Calculations with PBEsol in the unnamed code supply the defect formation energy, maximum shift of a host atom and outward shift of the neighbours of 18 point defects in crystals that contain barium, which the following table sets side by side.

```
crystal      crystal structure                                      defect  defect formation energy (eV)  max. shift of a host atom (Å)  mean outward shift of neighbours (Å)
BaCuAs                P6_3/mmc         As-on-Cu antisite, cell of 24 atoms                          -0.1                          0.228                                  0.23
BaZnSnSb2               Cmc2_1         Sn-on-Zn antisite, cell of 30 atoms                           0.6                          0.339                                  0.20
BaGa6Ag                 P4/mmm                Ag vacancy, cell of 31 atoms                           0.7                          0.212                                 -0.21
Ba2CuHgS4               P4/mmm                Hg vacancy, cell of 31 atoms                           1.3                          0.648                                  0.21
BaRuO3                P6_3/mmc                Ru vacancy, cell of 39 atoms                           1.8                          0.403                                  0.14
BaSi2                CdI2 type         Si-on-Ba antisite, cell of 27 atoms                           1.9                          0.196                                  0.06
Ba2CoO4                   Pnma   O vacancy (5-fold site), cell of 27 atoms                           2.0                          0.558                                  0.21
BaIr2O6                  P-31m                 O vacancy, cell of 26 atoms                           2.8                          0.209                                 -0.07
BaCaAu2Sb2               P-3m1                Ca vacancy, cell of 23 atoms                           3.3                          0.119                                 -0.04
BaSrRu2O6                 Amm2   O vacancy (site 3 of 4), cell of 29 atoms                           3.6                          0.098                                 -0.04
BaAl2B2O7                  R32   O vacancy (2-fold site), cell of 47 atoms                           5.5                          0.325                                 -0.32
Ba6NO3F2                  C2/m   O vacancy (site 1 of 2), cell of 35 atoms                           6.0                          0.118                                  0.10
BaY2O4                  spinel                 O vacancy, cell of 27 atoms                           6.3                          0.103                                  0.09
Ba2NbFeO6               P4/mmm                Ba vacancy, cell of 29 atoms                           6.4                          0.278                                  0.04
Ba2ZrTiO6                 P4mm  O vacancy (next to 2 Zr), cell of 29 atoms                           6.6                          0.122                                  0.06
BaScIO2                   Cmcm                Ba vacancy, cell of 29 atoms                           8.4                          1.292                                  0.38
Ba3SrMo4O16                 P1  Mo vacancy (site 3 of 4), cell of 23 atoms                          11.9                          2.111                                 -0.05
Ba2ScPbO6                Fm-3m                Sc vacancy, cell of 39 atoms                          13.9                          0.300                                  0.08
```

The outward shift of the neighbours and the defect formation energy show no clear relation in this table. The defect formation energy ranges from -0.1 eV for the As-on-Cu antisite in BaCuAs up to 13.9 eV for the Sc vacancy in Ba2ScPbO6. The mean defect formation energy reaches 6.3 eV in the 12 crystals that contain oxygen and 1.3 eV in the remaining crystals.

All defects here carry no charge, and their energies assume that atoms are exchanged with the pure elements.